## Calculated elastic constant C12, longitudinal speed of sound and volume per atom of crystals that contain nickel

Below are the calculated elastic constant C12, longitudinal speed of sound and volume per atom of 10 crystals that contain nickel. All values come from PET-OMat-S calculations in UPET.

```
crystal     structure  C12 (GPa)  longitudinal speed of sound (km/s)  volume per atom (Å³)
NiPt2Os        P4/mmm        219                                 4.6                14.173
NiH         rock salt        175                                 6.1                 6.398
Ni3Pd        P6_3/mmc        151                                 5.2                12.024
Ni2Rh       CdI2 type        147                                 5.9                12.118
Co5Ni4Pt         P3m1        144                                 5.5                11.501
V2CoNi2Si4       P3m1        133                                 6.4                13.526
NiWP2           P-3m1        130                                 5.8                13.652
NiCuSn         I4/mmm        101                                 4.5                15.031
Co5Ni4         I4/mmm         56                                 5.9                10.780
In4Ni          I4_1/a         29                                 3.1                23.303
```

- The volume per atom and the longitudinal speed of sound tend to run in opposite directions: a larger volume per atom usually comes with a lower longitudinal speed of sound.
- V2CoNi2Si4 and Co5Ni4Pt run against this tendency. The volume per atom is 13.526 Å³ for V2CoNi2Si4 and 11.501 Å³ for Co5Ni4Pt, but the longitudinal speed of sound of V2CoNi2Si4, 6.4 km/s, is higher than that of Co5Ni4Pt, 5.5 km/s.
- Of the crystals listed, In4Ni has the largest volume per atom (23.303 Å³) and NiH the smallest (6.398 Å³).